# Computed surface energy and mean nearest-neighbour distance for a set of films that contain cobalt

For 8 films that contain cobalt, the surface energy and mean nearest-neighbour distance listed here were obtained from calculations with PET-OMat-S, carried out in UPET 0.3.1.

| crystal | crystal structure | film | surface energy (J/m²) | mean nearest-neighbour distance (Å) |
|---|---|---|---|---|
| CoIr2Ru(010) | Cm | 5.4 Å | 2.84 | 2.4938 |
| CrCo2(101) | I4/mmm | 9.5 Å | 2.82 | 2.3895 |
| Al5CoRu4(110) | P4/mmm | 8.3 Å | 2.09 | 2.5445 |
| CoCu(11-20) | R-3m | 4.9 Å | 2.00 | 2.3925 |
| AlCoNiRu(110) | F-43m | 4.1 Å | 1.97 | 2.4570 |
| Co2P(001) | Pnma | 6.5 Å | 1.82 | 2.1897 |
| CoNi2Si6(10-10) | P-3m1 | 13.1 Å | 1.47 | 2.2972 |
| CoNiSiGe(001) | P2_1/m | 11.9 Å | 1.41 | 2.2906 |

Of the crystals in the table, CoIr2Ru(010) has the highest surface energy, at 2.84 J/m², and CoNiSiGe(001) the lowest, at 1.41 J/m². The mean nearest-neighbour distance generally increases with the surface energy. Where the surface energy is higher, the mean nearest-neighbour distance is for the most part larger too. An exception is found in CrCo2(101) and AlCoNiRu(110). The surface energy of CrCo2(101) is higher (2.82 J/m² against 1.97 J/m²), but its mean nearest-neighbour distance, at 2.3895 Å, is smaller than that of AlCoNiRu(110), at 2.4570 Å. Taking separately the 3 crystals that contain nickel, one obtains a mean surface energy of 1.62 J/m². The remaining crystals give 2.31 J/m².